**Band gap and effective electron mass of crystals that contain tellurium from calculation**

The table below collects the calculated band gap and effective electron mass of 21 crystals that contain tellurium, obtained with PBE+D3 in SIESTA 5.4.2.

| crystal | structure | band gap (eV) | electron mass (mₑ) |
|---|---|---|---|
| Mg3ZnTe4 | P-43m | 2.04 | 0.16 |
| Ga8Te3Se3S2 | Pm | 0.50 | 0.11 |
| BiSb3Te2Se4 | Pm | 0.32 | 0.12 |
| Zn3Cd4Te6Se | Cm | 0.84 | 0.07 |
| Be3Cd4Te6Se | Cm | 1.36 | 0.14 |
| Mg4TeSe3 | P-43m | 2.35 | 0.22 |
| Ga4TeSeS2 | P3m1 | 0.40 | 0.13 |
| Mg2Cd3HgTe6 | C2 | 1.11 | 0.09 |
| Mg5Te4Se | R3m | 2.12 | 0.21 |
| InAgTeS | I2_12_12_1 | 0.36 | 0.06 |
| Mg8TeSeS6 | Pm | 2.12 | 0.23 |
| MgCdHgTe3 | C222 | 0.89 | 0.08 |
| ZnPbTe2 | P3m1 | 0.53 | 0.63 |
| Zn6TeSeS4 | R3 | 1.57 | 0.16 |
| Mg6TeSeS4 | R3 | 2.70 | 0.24 |
| MgHgTeSe | R3m | 0.52 | 0.07 |
| Mg4TeS3 | Pm | 2.14 | 0.23 |
| LiInTe2 | I-42d | 1.48 | 0.20 |
| Mg2CdHg3Te6 | C2 | 0.71 | 0.07 |
| AlAgTe2 | I-42d | 1.32 | 0.12 |
| Cd6TeSeS4 | R3 | 0.89 | 0.11 |

Crystals with a larger band gap mostly have a larger effective electron mass as well. An exception appears with Mg3ZnTe4 and ZnPbTe2. Although Mg3ZnTe4 has the larger band gap (2.04 eV against 0.53 eV), its effective electron mass of 0.16 mₑ is smaller than the 0.63 mₑ of ZnPbTe2. Another counterexample involves Zn3Cd4Te6Se and BiSb3Te2Se4. The band gap of Zn3Cd4Te6Se is larger, at 0.84 eV against 0.32 eV for BiSb3Te2Se4, whereas its effective electron mass, 0.07 mₑ, is smaller than that of BiSb3Te2Se4, 0.12 mₑ.